**Shear modulus, volume per atom, transverse speed of sound and longitudinal speed of sound of crystals of space group R-3**

I calculated the shear modulus, volume per atom, transverse speed of sound and longitudinal speed of sound of 17 crystals of space group R-3 with MACE-MPA-0, using MACE, and the values are collected in the table below.

```
crystal      shear modulus (GPa)  volume per atom (Å³)  transverse speed of sound (km/s)  longitudinal speed of sound (km/s)
C                         453.72                  5.51                            11.193                                16.8
Zr7Pb2O16                  70.81                 13.34                             3.296                                 6.5
Li2NbBiO6                  68.13                 11.90                             3.444                                 6.0
ScGaBi2O6                  56.19                 13.39                             2.685                                 4.7
Sc2SnPbO6                  54.95                 14.65                             3.078                                 5.9
InTlB2O6                   54.09                 11.42                             2.919                                 5.7
La2AlRuO6                  53.61                 11.98                             2.777                                 5.9
CaLu2CrO6                  53.37                 12.80                             2.765                                 5.2
SnPbB2O6                   46.43                 12.55                             2.813                                 5.4
PdPt3Sb8                   42.46                 23.51                             2.081                                 3.8
Sc2TeO6                    38.03                 15.14                             3.155                                 5.0
La2FeBiO6                  33.83                 14.85                             2.177                                 4.4
BaSnO3                     32.67                 16.90                             2.338                                 4.6
SnPbBi2O6                  30.33                 17.08                             1.927                                 3.7
Li16Ta2As8O                23.48                 17.51                             2.478                                 4.3
LaScB2Se6                  15.91                 25.71                             1.905                                 4.0
Na6CuAgO4                  11.14                 15.81                             1.846                                 4.1
```

I get the largest volume per atom for LaScB2Se6 (25.71 Å³) and the smallest volume per atom for C (5.51 Å³). There is a loose tendency for crystals with a larger volume per atom to have a lower longitudinal speed of sound. I'd point out Zr7Pb2O16 and InTlB2O6 as a counterexample. Zr7Pb2O16 has a volume per atom of 13.34 Å³ and InTlB2O6 one of 11.42 Å³, while their longitudinal speeds of sound are 6.5 km/s and 5.7 km/s, so the longitudinal speed of sound of Zr7Pb2O16 is higher.